The table below lists the band gaps of 12 crystals that contain silver, calculated with PBEsol in GPAW with local orbitals. Before these calculations, all structures were relaxed with HSE06. The mean atomic mass listed was obtained from the formula of each crystal.

```
crystal	structure	band gap (eV)	mean atomic mass (u)
ScAgS2	I-42d	1.726	54.2
CdAg2I4	I-42m	1.706	119.4
Cd2CuAg3I8	C2	1.248	116.2
ScInAg2S4	P222_1	1.232	63.0
CdCuAgI4	I-4	1.159	113.1
AlAgSe2	I-42d	1.124	73.2
AlAgTe2	I-42d	1.083	97.5
Al2Ag2TeSe3	C2	1.062	79.3
Cd2Cu3AgI8	C2	1.010	109.9
AlAgHg2S4	I-42m	0.434	83.0
ZnCuAgSiSe4	I-4	0.255	72.6
CuAgHgGeS4	I-4	0.000	71.6
```

Sorting the entries by band gap did not bring any order into the mean atomic mass. The mean band gap was 0.734 eV among the 5 crystals that contain copper and 1.195 eV among the rest.